Mean nearest-neighbour distance, density of states near the Fermi level and density of elemental crystals

The table below gathers 11 elemental crystals and gives their mean nearest-neighbour distance, density of states near the Fermi level and density, all calculated with WC in SIESTA 5.4.2.

| crystal | structure | mean nearest-neighbour distance (Å) | DOS within 0.2 eV of the Fermi level (states/eV per atom) | density (g/cm³) |
|---|---|---|---|---|
| Pt | fcc | 2.7759 | 1.8 | 21.418 |
| Ca | bcc | 3.7048 | 1.7 | 1.700 |
| Zr | fcc | 3.1646 | 1.4 | 6.760 |
| Y | fcc | 3.5133 | 1.4 | 4.815 |
| Cr | bcc | 2.4424 | 0.7 | 7.698 |
| Pb | bcc | 3.4226 | 0.6 | 11.148 |
| Bi | Pm-3m | 3.2339 | 0.6 | 10.261 |
| Li | fcc | 3.0446 | 0.5 | 0.578 |
| Sn | Ia-3 | 2.8658 | 0.3 | 6.168 |
| Sn | R-3 | 2.8718 | 0.2 | 6.413 |
| Bi | R-3m | 3.0980 | 0.1 | 9.923 |

Cr has the smallest mean nearest-neighbour distance in the table (2.4424 Å), and Ca the largest (3.7048 Å). Knowing the density of a crystal here says little about its mean nearest-neighbour distance, as the two do not follow each other in any clear way.